For 11 crystals of space group R3 we calculated the band gaps with PW91, using SIESTA 5.4.2, and collected the results in the table below. The crystal structures were relaxed beforehand with a different method, PBEsol. No calculation went into the mean atomic mass. It is derived from the formula of each crystal.

| crystal | band gap (eV) | mean atomic mass (u) |
|---|---|---|
| Co3NiSi4 | 0.000 | 43 |
| TiV2RuO6 | 0.000 | 35 |
| MgZnGe2O6 | 3.005 | 33 |
| Co4Si3Ge | 0.000 | 49 |
| Al2GaInSe6 | 0.225 | 71 |
| Y2GaInO6 | 3.435 | 46 |
| Sc2GaInO6 | 3.796 | 37 |
| Ti2CdNiO6 | 1.322 | 36 |
| Cr2AlGaO6 | 1.875 | 30 |
| Al2GaInO6 | 3.114 | 33 |
| Li2TaNbO6 | 3.454 | 38 |

If you separate the 8 crystals that contain oxygen from the others, their mean band gap is 2.500 eV, against 0.075 eV for the remainder. We see no clear connection between the band gap and the mean atomic mass of these crystals.